The table lists the minimum direct gaps of 8 crystals of two elements, calculated with optB88-vdW in Quantum ESPRESSO. Before the calculations, each structure was relaxed using PBE. The mean atomic mass is not a calculated result. It follows directly from the formula.

```
crystal,structure,mean atomic mass (u),minimum direct gap (eV)
La2O3,Ia-3,65,3.6
In2O3,Ia-3,56,0.9
HfO2,fluorite,70,3.8
ZrO2,P2_1/c,41,3.7
In2O3,R-3c,56,1.1
HfO2,P2_1/c,70,4.2
WO3,P2_1/c,58,1.2
ZnO,wurtzite,41,0.7
```

The minimum direct gap and the mean atomic mass tend to rise together: a larger minimum direct gap usually comes with a higher mean atomic mass. ZrO2 and In2O3 (Ia-3) go against this tendency. ZrO2 has the larger minimum direct gap (3.7 eV against 0.9 eV), yet its mean atomic mass is lower: 41 u against 56 u. HfO2 (P2_1/c) has the largest minimum direct gap in the table, 4.2 eV, and ZnO has the smallest minimum direct gap, 0.7 eV.